The Poisson's ratio and band gap of 8 crystals with the rock-salt structure were calculated with RPBE, using VASP, and are collected in the table.

```
crystal  Poisson's ratio  band gap (eV)
YS                0.2974          0.000
CrN               0.2638          0.000
HfN               0.2581          0.000
ZrN               0.2521          0.000
SnTe              0.2150          0.175
GeTe              0.1659          0.452
PbTe              0.2365          0.963
AlN               0.1686          4.379
```

The Poisson's ratio ranges from 0.1659 for GeTe to 0.2974 for YS. Across the table, Poisson's ratio and band gap tend to run in opposite directions: crystals with a higher Poisson's ratio mostly have a smaller band gap. PbTe and SnTe depart from this tendency. PbTe has the higher Poisson's ratio (0.2365 against 0.2150), yet its band gap (0.963 eV) is larger than that of SnTe (0.175 eV). With almost equal Poisson's ratio, 0.1659 for GeTe and 0.1686 for AlN, the two crystals still differ markedly in band gap, at 0.452 eV and 4.379 eV. The mean Poisson's ratio is 0.2058 among the 3 crystals that contain tellurium and 0.2480 among the remainder.